Here we collect 9 crystals of space group P6_3mc that contain sulfur together with their lattice parameter a and band gap. Every value was calculated with PBE+D3(BJ), using GPAW.

```
crystal  a (Å)  band gap (eV)
Zn2SeS   3.893          1.541
ZnS      3.798          2.205
HfTeS    3.668          0.000
ZrS2     3.634          0.788
ZrSeS    3.599          0.000
TiSeS    3.380          0.000
TaSeS    3.362          0.000
NbSeS    3.359          0.000
VSeS     3.217          0.000
```

As a rule of thumb, a larger lattice parameter a goes with a larger band gap in this table, with some exceptions. Zn2SeS and ZnS go against the tendency. Although the lattice parameter a of Zn2SeS is larger (3.893 Å versus 3.798 Å), its band gap is smaller than that of ZnS (1.541 eV versus 2.205 eV). Of the crystals in the table, 6 contain selenium. Their mean lattice parameter a is 3.468 Å, while that of the others is 3.700 Å. A clear trend appears in VSeS 3.217 Å, NbSeS 3.359 Å, TaSeS 3.362 Å: as one element moves down its group, the lattice parameter a goes up at each step. The lattice parameter a ranges from 3.217 Å for VSeS up to 3.893 Å for Zn2SeS.